The table lists the bulk modulus, Debye temperature and volume per atom of 16 crystals that contain tellurium. All values come from calculations with PET-OMat-S in UPET 0.3.1.

| crystal | structure | bulk modulus (GPa) | elastic Debye temperature (K) | volume per atom (Å³) |
|---|---|---|---|---|
| Zn2HgTe2Se | P3m1 | 40.60 | 137.9 | 29.87 |
| ZnHg4Te3S2 | R3m | 39.29 | 156.4 | 31.36 |
| AlIn3Ag4Te8 | C2 | 36.89 | 160.6 | 34.14 |
| MnCd4Te4Se | R3m | 37.03 | 163.6 | 34.13 |
| Li2VTe2 | P-4m2 | 24.32 | 167.5 | 26.69 |
| ZnAg2GeTe4 | I-4 | 39.95 | 172.4 | 31.51 |
| NaSbTe2 | R-3m | 28.22 | 180.2 | 32.42 |
| Ag4TeSe5 | I4/m | 59.21 | 198.7 | 22.42 |
| Cd2TeS | P4/mmm | 53.32 | 228.1 | 25.13 |
| Co5CuTe8 | F-43m | 72.90 | 233.8 | 21.55 |
| MnCoTe2 | P-3m1 | 50.61 | 239.3 | 19.95 |
| Sr4TeSe3 | Pm-3m | 38.65 | 243.0 | 33.10 |
| Zn4Te2SeS | P1 | 50.56 | 247.2 | 25.59 |
| Cd4TeS3 | Pm-3m | 60.95 | 256.7 | 23.08 |
| MgMnTeSe | Cm | 54.95 | 279.0 | 23.13 |
| Sc2Zr4GaTe2 | Amm2 | 95.81 | 323.9 | 21.91 |

The volume per atom and the bulk modulus mostly run in opposite directions: a larger volume per atom usually comes with a lower bulk modulus. Sr4TeSe3 runs against this trend. Its volume per atom is larger than that of Li2VTe2 (33.10 Å³ against 26.69 Å³), yet its bulk modulus is higher (38.65 GPa against 24.32 GPa). Of all entries, Sc2Zr4GaTe2 has the highest bulk modulus (95.81 GPa) and Li2VTe2 the lowest bulk modulus (24.32 GPa).